The table below lists the formation energy and volume per atom of 12 crystals of three elements, calculated with PET-OMAD-S in UPET. The calculations do not produce the mean atomic mass, which is determined by the formula of each crystal.

| crystal | formation energy (eV/atom) | volume per atom (Å³) | mean atomic mass (u) |
|---|---|---|---|
| Cd5Te3Se2 (I-4m2) | -0.44 | 31.7 | 110.28 |
| SiGe2Pb3 (P3m1) | 0.33 | 31.0 | 132.49 |
| Sn4Se3S (P4/mmm) | -0.44 | 25.7 | 92.98 |
| Zr3HfPb8 (Cm) | -0.06 | 24.6 | 175.81 |
| GaAl3As4 (Cc) | -0.40 | 22.9 | 56.29 |
| Ge2Sn5C3 (R3m) | 0.64 | 20.3 | 77.48 |
| TaCuW2 (F-43m) | 0.24 | 15.3 | 153.04 |
| ZrTi7Si8 (Amm2) | -0.61 | 14.8 | 40.69 |
| B3Sb2N (P3m1) | 0.67 | 14.1 | 48.33 |
| ZrWC (P3m1) | -0.41 | 14.1 | 95.69 |
| AlGa5N6 (P3m1) | -0.76 | 11.2 | 38.30 |
| Ti2TaB6 (R-3m) | -1.02 | 8.6 | 37.95 |

On the whole, the volume per atom tends to rise with the mean atomic mass. The tendency does not hold for TaCuW2 and Sn4Se3S. The mean atomic mass is 153.04 u for TaCuW2 and 92.98 u for Sn4Se3S, while the volume per atom is 15.3 Å³ and 25.7 Å³ respectively, so the volume per atom of TaCuW2 is smaller. The comparison of Zr3HfPb8 with Cd5Te3Se2 also runs counter to the trend. With 175.81 u, Zr3HfPb8 has the higher mean atomic mass (the value for Cd5Te3Se2 is 110.28 u), but its volume per atom of 24.6 Å³ is smaller than the 31.7 Å³ obtained for Cd5Te3Se2. In terms of volume per atom, the extremes are Cd5Te3Se2 (31.7 Å³) and Ti2TaB6 (8.6 Å³).